### Minimum optical phonon frequency and mean nearest-neighbour distance of crystals with the Heusler structure that contain tin

For 14 crystals with the Heusler structure that contain tin, the table gives the minimum optical phonon frequency and mean nearest-neighbour distance. These values come from calculations with PBEsol, carried out in GPAW 26.7.0.

```
crystal  min. optical phonon at Γ (cm⁻¹)  mean nearest-neighbour distance (Å)
Ag2AuSn                               84                               2.8848
Co2CuSn                              193                               2.5364
CuAu2Sn                               81                               2.8253
ZnAg2Sn                               77                               2.8697
Li2AgSn                               82                               2.7850
CuAg2Sn                               98                               2.8060
Ni2AuSn                              136                               2.6472
LiPdSn2                               77                               2.8919
Ni2PdSn                              158                               2.6020
CdAg2Sn                               73                               2.9425
LiAg2Sn                               88                               2.8361
LiPd2Sn                              120                               2.7102
Ni2AgSn                              150                               2.6351
Li2CdSn                               82                               2.8665
```

No crystal in the table exceeds CdAg2Sn in mean nearest-neighbour distance, which reaches 2.9425 Å there, and none falls below Co2CuSn, at 2.5364 Å. The mean nearest-neighbour distance and the minimum optical phonon frequency tend to run against each other. Where the mean nearest-neighbour distance is larger, the minimum optical phonon frequency is mostly lower.

The tendency does not always hold. For Ag2AuSn the mean nearest-neighbour distance is 2.8848 Å, for CuAu2Sn it is 2.8253 Å. The minimum optical phonon frequency of Ag2AuSn is 84 cm⁻¹, which is higher than the 81 cm⁻¹ of CuAu2Sn. A second exception concerns LiAg2Sn and Li2AgSn. LiAg2Sn has the larger mean nearest-neighbour distance, 2.8361 Å against 2.7850 Å, yet its minimum optical phonon frequency is higher than that of Li2AgSn, 88 cm⁻¹ against 82 cm⁻¹.